For each of 6 point defects in crystals that contain tin, the gap between filled and empty levels and maximum shift of a host atom were calculated using PBEsol as implemented in VASP 6.6.1, and the results are collected in the following table.

```
crystal    crystal structure                               defect  gap between filled and empty levels (eV)  max. shift of a host atom (Å)
HfGe2SnO8               Cmm2     H interstitial, cell of 25 atoms                                       0.0                            0.3
ZnSnSb2                I-42d    Sb interstitial, cell of 33 atoms                                       0.0                            1.9
SiGeSnN4                  Pm     N interstitial, cell of 29 atoms                                       0.0                            1.7
Rb2SnCl6               Fm-3m  Cl-on-Sn antisite, cell of 36 atoms                                       0.5                            0.3
PtSnS4                  Imma  Sn-on-Pt antisite, cell of 24 atoms                                       0.7                            0.2
SiGeSn2O8                 C2  Ge-on-Sn antisite, cell of 24 atoms                                       2.8                            0.2
```

The gap between filled and empty levels and the maximum shift of a host atom are inversely correlated in this set: a larger gap between filled and empty levels is mostly accompanied by a smaller maximum shift of a host atom.